This entry collects the band gaps on the k-point mesh of 10 crystals of space group Pnma that contain oxygen. The values are results of PBE+U calculations performed with VASP 6.6.1. A gap below 0.1 eV counts as zero. The mean atomic mass given in the table is determined by the composition alone and does not derive from the calculations.

```
crystal    gap on the k-point mesh (eV)  mean atomic mass (u)
Cs2CoSnO3                          2.12                 70.21
CrHgSbO4                           0.00                 62.62
MnSiPbO4                           2.96                 50.60
VCdAgO4                            1.85                 47.89
CsVGeO4                            1.93                 45.78
YCrO3                              3.14                 37.78
MnSeO4                             1.89                 32.98
MnPO4                              0.80                 24.98
LiCoPO4                            3.01                 22.98
NaNiNO4                            1.29                 22.81
```

The band gap on the k-point mesh and the mean atomic mass do not appear to be related in any systematic way here. Although the band gap on the k-point mesh of MnSiPbO4 (2.96 eV) is close to that of LiCoPO4 (3.01 eV), their mean atomic masses differ markedly: 50.60 u against 22.98 u. Of the crystals in the table, YCrO3 has the largest band gap on the k-point mesh, at 3.14 eV, and CrHgSbO4 the smallest, at 0.00 eV.